### Computed volume per atom, band gap, formation energy and lattice parameter b of crystals of space group Pmmm that contain chlorine

I ran LDA calculations in VASP for 8 crystals of space group Pmmm that contain chlorine, and the table gives the resulting volume per atom, band gap, formation energy and lattice parameter b.

| crystal | volume per atom (Å³) | band gap (eV) | formation energy (eV/atom) | b (Å) |
|---|---|---|---|---|
| CsPbIBrCl | 39.8 | 1.0 | -1.469 | 5.8137 |
| RbPbIBrCl | 39.5 | 1.0 | -1.395 | 5.7915 |
| KPbIBrCl | 39.4 | 0.9 | -1.340 | 5.7798 |
| Cs4BrCl3 | 32.5 | 4.6 | -2.137 | 5.6967 |
| Rb4BrCl3 | 28.3 | 4.5 | -2.077 | 5.4369 |
| Tl4BrCl3 | 26.1 | 1.3 | -1.015 | 5.2870 |
| K4BrCl3 | 25.2 | 4.4 | -2.056 | 5.2316 |
| Na4BrCl3 | 20.3 | 3.3 | -1.789 | 5.1623 |

Sorting the crystals by volume per atom gives exactly the same order as sorting them by lattice parameter b, with no exceptions. Of the crystals listed, CsPbIBrCl has the largest lattice parameter b, at 5.8137 Å, while Na4BrCl3 has the smallest, at 5.1623 Å. Along Na4BrCl3 5.1623 Å, K4BrCl3 5.2316 Å, Rb4BrCl3 5.4369 Å, Cs4BrCl3 5.6967 Å, where a single element moves down its group, each step gives a larger lattice parameter b. The 3 crystals that contain lead have a mean lattice parameter b of 5.7950 Å, against 5.3629 Å for the others.

It should be kept in mind that such calculations do not show whether every one of these crystals can be made. Some are known only as hypothetical structures.